For 8 crystals of three elements, we calculated the band gap and refractive index. The calculations used PBEsol and were carried out in Quantum ESPRESSO. No calculation was needed for the mean atomic mass. The chemical formula fixes it.

```
crystal,structure,band gap (eV),long-wavelength refractive index,mean atomic mass (u)
Rb4BrF3,Pm-3m,4.77,1.49,59.8
TaNbO5,Pmc2_1,2.71,2.05,50.6
BaCaF4,R-3m,6.41,1.55,42.2
Na2BrCl,P4/mmm,4.45,1.66,40.3
Na8Se3S,Pm-3m,2.06,1.97,37.7
Al2GaP3,P3m1,1.43,3.01,36.1
YAl3N4,Cm,2.40,2.35,28.2
NaH2N,Fddd,1.87,1.63,9.8
```

Crystals with a larger band gap tend to have a higher mean atomic mass as well. Compare BaCaF4 with Rb4BrF3. The band gap is 6.41 eV for BaCaF4 and 4.77 eV for Rb4BrF3. The mean atomic mass is 42.2 u for BaCaF4 and 59.8 u for Rb4BrF3. So BaCaF4 has the larger band gap but the lower mean atomic mass. Of all the crystals here, BaCaF4 has the largest band gap, at 6.41 eV. Al2GaP3 has the smallest, at 1.43 eV.